For 17 crystals that contain antimony, the table gives the volume per atom and formation energy as calculated with r2SCAN in GPAW.

| crystal | volume per atom (Å³) | formation energy (eV/atom) |
|---|---|---|
| Ba4BiSb (P4/mmm) | 44.9 | −1.03 |
| BiSbTe2S (Cm) | 32.8 | −0.23 |
| Ge2Sb2Te5 (Cm) | 31.6 | −0.04 |
| AlIn3Sb2As2 (C2) | 30.0 | −0.34 |
| Ga2In4Sb3As3 (Pmn2_1) | 29.6 | −0.29 |
| Sb3As (R-3m) | 29.4 | 0.01 |
| GaAlSb2 (Pmc2_1) | 29.0 | −0.25 |
| CsLi2Sb (Heusler) | 28.5 | −0.44 |
| YSb (CsCl type) | 27.4 | −0.96 |
| CdSiSbAs (I2_12_12_1) | 27.0 | −0.07 |
| Ge2Sb2Se5 (Cm) | 26.6 | −0.19 |
| AlGa4Sb3As2 (Imm2) | 26.3 | −0.33 |
| AlGaSbAs (R3m) | 26.1 | −0.38 |
| InBSb2 (P-4m2) | 25.7 | 0.30 |
| Li6BiSb (R-3m) | 18.3 | −0.67 |
| Li6BiSb (Pmmn) | 18.3 | −0.67 |
| Li2AuSb (F-43m) | 17.7 | −0.58 |

In this table, volume per atom and formation energy show no clear relation. Of the crystals, 4 contain lithium. Their mean volume per atom is 20.7 Å³, against 29.7 Å³ for the others. The volume per atom ranges from 17.7 Å³ for Li2AuSb to 44.9 Å³ for Ba4BiSb. Similar volume per atom does not mean similar formation energy: YSb and CdSiSbAs have 27.4 Å³ and 27.0 Å³, but −0.96 eV/atom and −0.07 eV/atom.